## Crystals of four elements: calculated minimum optical phonon frequency, density, maximum zone-centre phonon frequency without LO shift and formation energy

The table lists the minimum optical phonon frequency, density, maximum zone-centre phonon frequency without LO shift and formation energy of 10 crystals of four elements, calculated with SevenNet-0 in SevenNet.

```json
[
  {"crystal": "TaAlSi2O8", "structure": "I-4m2", "min. optical phonon at Γ (cm⁻¹)": -155.51, "density (g/cm³)": 5.449, "max. phonon at Γ, no LO shift (cm⁻¹)": 1043.3, "formation energy (eV/atom)": -2.73},
  {"crystal": "Mg2HfSnO6", "structure": "P4/mmm", "min. optical phonon at Γ (cm⁻¹)": -239.48, "density (g/cm³)": 5.545, "max. phonon at Γ, no LO shift (cm⁻¹)": 840.4, "formation energy (eV/atom)": -2.09},
  {"crystal": "Si2SnCO8", "structure": "P-4m2", "min. optical phonon at Γ (cm⁻¹)": -168.37, "density (g/cm³)": 2.485, "max. phonon at Γ, no LO shift (cm⁻¹)": 1175.3, "formation energy (eV/atom)": -1.79},
  {"crystal": "ZrHf2CN2", "structure": "I4mm", "min. optical phonon at Γ (cm⁻¹)": 92.36, "density (g/cm³)": 11.090, "max. phonon at Γ, no LO shift (cm⁻¹)": 584.9, "formation energy (eV/atom)": -1.54},
  {"crystal": "AlInCd3O6", "structure": "R3m", "min. optical phonon at Γ (cm⁻¹)": -136.06, "density (g/cm³)": 5.957, "max. phonon at Γ, no LO shift (cm⁻¹)": 622.0, "formation energy (eV/atom)": -1.38},
  {"crystal": "ZrAl2PbSe6", "structure": "I-42m", "min. optical phonon at Γ (cm⁻¹)": -124.23, "density (g/cm³)": 5.981, "max. phonon at Γ, no LO shift (cm⁻¹)": 310.0, "formation energy (eV/atom)": -0.66},
  {"crystal": "Pd2Pt2Si3Ge", "structure": "Pm", "min. optical phonon at Γ (cm⁻¹)": 40.78, "density (g/cm³)": 10.066, "max. phonon at Γ, no LO shift (cm⁻¹)": 320.1, "formation energy (eV/atom)": -0.58},
  {"crystal": "Nb3Mo2C2N3", "structure": "Amm2", "min. optical phonon at Γ (cm⁻¹)": 72.65, "density (g/cm³)": 8.132, "max. phonon at Γ, no LO shift (cm⁻¹)": 617.7, "formation energy (eV/atom)": -0.52},
  {"crystal": "Ge2Sb2Te3S2", "structure": "Cm", "min. optical phonon at Γ (cm⁻¹)": -161.85, "density (g/cm³)": 4.890, "max. phonon at Γ, no LO shift (cm⁻¹)": 257.0, "formation energy (eV/atom)": -0.11},
  {"crystal": "CoPdW8Si2", "structure": "P422", "min. optical phonon at Γ (cm⁻¹)": 61.17, "density (g/cm³)": 15.763, "max. phonon at Γ, no LO shift (cm⁻¹)": 472.1, "formation energy (eV/atom)": -0.07}
]
```

Most crystals with a higher minimum optical phonon frequency also show a higher density, although the pattern is not strict. Compare Ge2Sb2Te3S2 and Mg2HfSnO6: the minimum optical phonon frequency is −161.85 cm⁻¹ for Ge2Sb2Te3S2 and −239.48 cm⁻¹ for Mg2HfSnO6, yet the density of Ge2Sb2Te3S2, 4.890 g/cm³, is lower than that of Mg2HfSnO6, 5.545 g/cm³. For the 4 crystals that contain oxygen, the mean density comes to 4.859 g/cm³. The remaining crystals average 9.320 g/cm³. Of all entries, CoPdW8Si2 has the highest density, 15.763 g/cm³, and Si2SnCO8 the lowest, 2.485 g/cm³. Imaginary frequencies are reported here as negative values. A structure with at least one of them is not stable in the form that was calculated.